### Computed effective electron masses across crystals of space group P4/mmm

This section collects effective electron masses for 18 crystals of space group P4/mmm. The values are results of PBE calculations carried out with CP2K. These calculations start from structures that had previously been relaxed with PBEsol. The mean atomic mass requires no calculation of the crystal. It is obtained from the formula alone.

```
crystal     mean atomic mass (u)  electron mass (mₑ)
Ba2ZrPbO6                  66.91               0.196
CaSn2PbO6                  58.07               0.231
ScAl2InN4                  33.72               0.288
Na2BrCl                    40.33               0.353
CsRbCa2Cl6                 51.12               0.412
Sr2TaAlO6                  47.92               0.422
NbInSn2O6                  54.11               0.433
Ba2ScTaO6                  59.66               0.457
SrCaZr2O6                  40.61               0.487
Ba3ZrHf2O9                 66.95               0.492
Rb4HCl3                    56.15               0.511
HfAl2PbO6                  53.56               0.513
Lu2MgTiO6                  51.81               0.553
BaSrTi2O6                  41.67               0.569
Ba2ZrTiO6                  50.97               0.578
Sr2HfTiO6                  49.76               0.633
Sr2TiSnO6                  43.78               0.658
CeHfO4                     63.77               3.062
```

Among these crystals, CeHfO4 has the largest effective electron mass (3.062 mₑ), while Ba2ZrPbO6 has the smallest (0.196 mₑ). No clear connection between the mean atomic mass and the effective electron mass can be seen in these data. If the table is split into the 4 crystals that contain hafnium and the remainder, the mean effective electron mass is 1.175 mₑ in the first group and 0.439 mₑ in the second.